# A table of band gap on the k-point mesh and net spin moment per atom for crystals that contain fluorine

This table collects calculated band gap on the k-point mesh and net spin moment per atom for 9 crystals that contain fluorine, obtained with PBE+U in VASP 6.6.1. A gap below 0.1 eV counts as zero. The mean atomic mass was not calculated with the method above. It follows from the chemical formula.

\begin{tabular}{lrrr}
\hline
crystal & gap on the k-point mesh (eV) & net moment per atom (μB) & mean atomic mass (u) \\
\hline
CsTlCoF6 (Imma) & 1.0 & 0.000 & 57 \\
BaMnAgF6 (Cc) & 1.1 & 0.444 & 46 \\
CaNi2F8 (I422) & 1.7 & 0.182 & 28 \\
NaNiHgF6 (P-31c) & 2.0 & 0.000 & 44 \\
Cs4EuMg3F12 (R-3m) & 2.5 & 0.350 & 49 \\
Fe5B3O9F (Cm) & 2.6 & 0.222 & 26 \\
GaTl2FeF7 (Imma) & 3.1 & 0.364 & 61 \\
Mn2Tl3F7 (I4/mmm) & 3.2 & 0.000 & 71 \\
CsIn2FeF10 (Pmma) & 3.7 & 0.000 & 43 \\
\hline
\end{tabular}

In this table, the band gap on the k-point mesh and the net spin moment per atom show no clear relation.